Values of Young's modulus and longitudinal speed of sound for crystals that contain magnesium

Here you'll find 9 crystals that contain magnesium. For each, the Young's modulus and longitudinal speed of sound were calculated with WC in SIESTA 5.4.2.

```json
[
  {"crystal": "CaMg2N2", "structure": "P-3m1", "Young's modulus (GPa)": 180.58, "longitudinal speed of sound (km/s)": 8.3},
  {"crystal": "MgSnN2", "structure": "R-3m", "Young's modulus (GPa)": 291.18, "longitudinal speed of sound (km/s)": 7.2},
  {"crystal": "MgZnO2", "structure": "Pmc2_1", "Young's modulus (GPa)": 107.08, "longitudinal speed of sound (km/s)": 6.7},
  {"crystal": "Mg3SeO2", "structure": "P-3m1", "Young's modulus (GPa)": 129.39, "longitudinal speed of sound (km/s)": 6.7},
  {"crystal": "MgZnO2", "structure": "P-4m2", "Young's modulus (GPa)": 100.53, "longitudinal speed of sound (km/s)": 6.5},
  {"crystal": "MgPbN2", "structure": "R-3m", "Young's modulus (GPa)": 232.56, "longitudinal speed of sound (km/s)": 5.6},
  {"crystal": "CaMg2As2", "structure": "P-3m1", "Young's modulus (GPa)": 91.88, "longitudinal speed of sound (km/s)": 5.5},
  {"crystal": "CaMg2Sb2", "structure": "P-3m1", "Young's modulus (GPa)": 68.48, "longitudinal speed of sound (km/s)": 4.5},
  {"crystal": "CaMg2Bi2", "structure": "P-3m1", "Young's modulus (GPa)": 60.64, "longitudinal speed of sound (km/s)": 3.6}
]
```

In most cases, the crystals with a higher longitudinal speed of sound also show a higher Young's modulus. MgZnO2 (Pmc2_1) and MgPbN2 go against the trend. With 6.7 km/s against 5.6 km/s, MgZnO2 (Pmc2_1) has the higher longitudinal speed of sound, yet its Young's modulus of 107.08 GPa is lower than the 232.56 GPa of MgPbN2.